Calculated maximum atomic spin moment and volume per atom for crystals of space group P-3m1

For 12 crystals of space group P-3m1, the maximum atomic spin moment and volume per atom given here were computed with PBE, using VASP. The calculations leave open whether all of these crystals can be prepared, and some of them exist only as computed structures.

| crystal | max. spin moment of an atom (μB) | volume per atom (Å³) |
|---|---|---|
| YMn2Sb2 | 3.76 | 24.5 |
| NbMnBi2 | 3.58 | 23.7 |
| EuZn2As2 | 6.58 | 22.0 |
| HfMnIn2Si2 | 3.38 | 18.5 |
| Mn2Pd3Sn | 4.00 | 16.1 |
| Hf4Cr2CN | 2.44 | 15.5 |
| VCuS2 | 1.80 | 15.2 |
| K2LiFeF6 | 4.12 | 15.0 |
| Li4ZnNiSi2 | 0.00 | 14.8 |
| MnCo2RuGe2 | 3.12 | 12.7 |
| FeNi3Si2 | 1.02 | 11.0 |
| ZrHfVN3 | 0.65 | 10.9 |

At 24.5 Å³, the volume per atom of YMn2Sb2 is the largest listed, whereas that of ZrHfVN3, at 10.9 Å³, is the smallest. Crystals with a larger volume per atom tend to have a larger maximum atomic spin moment as well, though the trend is not strict. Compare HfMnIn2Si2 with K2LiFeF6. The former has the larger volume per atom, 18.5 Å³ against 15.0 Å³, but its maximum atomic spin moment is smaller, 3.38 μB against 4.12 μB. Although K2LiFeF6 and Li4ZnNiSi2 are almost equal in volume per atom (15.0 Å³ and 14.8 Å³), they differ markedly in maximum atomic spin moment (4.12 μB and 0.00 μB).